**Maximum shift of a host atom, defect formation energy and outward shift of the neighbours across point defects in crystals that contain oxygen**

Using MACE with MACE-MPA-0+D3(BJ), the maximum shift of a host atom, defect formation energy and outward shift of the neighbours were calculated for 16 point defects in crystals that contain oxygen, and the results are collected below.

```
crystal     crystal structure                                                                               defect  max. shift of a host atom (Å)  defect formation energy (eV)  mean outward shift of neighbours (Å)
CaRu2O6                 P-31m                                                  Ca-on-Ru antisite, cell of 27 atoms                          0.310                          -3.3                                 0.303
YInO3                     R32                                                         In vacancy, cell of 29 atoms                          0.349                           8.1                                 0.275
HfO2                CdI2 type                                                          O vacancy, cell of 26 atoms                          0.313                           5.6                                 0.261
ZrTi3O8                  Cmmm                                           Ti vacancy (site 2 of 2), cell of 23 atoms                          0.248                          14.8                                 0.158
BaSrTi2O6                  Cm                                           Ti vacancy (site 2 of 2), cell of 29 atoms                          0.221                          14.1                                 0.106
SiGeN2O                    Cc                                                  Ge-on-Si antisite, cell of 30 atoms                          0.180                           2.8                                 0.099
ZrTi2Pb3O9               Pmm2                                           Pb vacancy (site 1 of 2), cell of 29 atoms                          0.518                           3.9                                 0.096
HfGeO4                   Cmmm                                                         Hf vacancy, cell of 23 atoms                          0.185                          15.6                                 0.078
Zr3HfO8                  Pmm2                                            O vacancy (site 2 of 6), cell of 23 atoms                          0.151                           5.9                                 0.074
ZrHfO4                  P-4m2                                           O vacancy (next to 2 Hf), cell of 23 atoms                          0.162                           6.1                                 0.066
Y2Hf2O7                  C2/m                                            O vacancy (2-fold site), cell of 32 atoms                          0.093                           6.1                                 0.060
Mg3ZnO4                  Pmm2  O vacancy (site 1 of 4), +0.75% biaxial strain in the (010) plane, cell of 31 atoms                          0.170                           6.0                                -0.059
YSc2AlO6                   Cm                                    Al-on-Sc antisite (site 2 of 2), cell of 30 atoms                          0.548                           1.5                                -0.085
SiGeO4                P-42_1m                                  O vacancy (next to 2 Ge and 1 Si), cell of 23 atoms                          0.681                           5.2                                -0.185
SiO2                       C2                                            O vacancy (site 3 of 5), cell of 23 atoms                          0.486                           6.2                                -0.223
Cu2O                    Pn-3m                                                         Cu vacancy, cell of 23 atoms                          0.291                          -0.5                                -0.291
```

In terms of outward shift of the neighbours, the Ca-on-Ru antisite in CaRu2O6 (0.303 Å) and the Cu vacancy in Cu2O (-0.291 Å) mark the two ends of the range. The defect formation energy and the outward shift of the neighbours of these crystals do not appear to be related in any systematic way. The 3 crystals that contain silicon have a mean outward shift of the neighbours of -0.103 Å, compared with 0.080 Å for the rest. A close agreement in defect formation energy between the O vacancy in ZrHfO4 (6.1 eV) and the O vacancy in SiO2 (6.2 eV) is not reflected in their outward shift of the neighbours, which is 0.066 Å for the O vacancy in ZrHfO4 and -0.223 Å for the O vacancy in SiO2. The defects considered are neutral. Their energies are given for exchange of atoms with the pure elements.